This table holds calculated values of band gaps for 12 crystals that contain potassium. The calculations used PBE+U and were run in GPAW 26.7.0. Structures used here come from earlier relaxations with PBEsol. The mean atomic mass is not a result of the calculations. It follows directly from the formula.

| crystal | structure | mean atomic mass (u) | band gap (eV) |
|---|---|---|---|
| Rb2KCrF6 | Fm-3m | 38 | 5.63 |
| KNa2ScF6 | Fm-3m | 24 | 5.16 |
| KMnF3 | cubic perovskite | 30 | 3.96 |
| Rb2KFeF6 | Fm-3m | 38 | 3.95 |
| CsKNiF6 | F-43m | 38 | 2.61 |
| K2AgF3 | P-3m1 | 41 | 2.12 |
| KNa2IrF6 | Fm-3m | 39 | 1.31 |
| K2NaCoF6 | F-43m | 27 | 0.00 |
| K2LiMnF6 | Fm-3m | 25 | 0.00 |
| KCrBi2O7 | C2 | 56 | 0.00 |
| KNa2CoF6 | Fm-3m | 26 | 0.00 |
| KLaHfFeO6 | F-43m | 51 | 0.00 |

In these data, the mean atomic mass does not follow the band gap in any clear way.

Calculations of this kind do not show whether all of these crystals can be made. Some exist only on paper.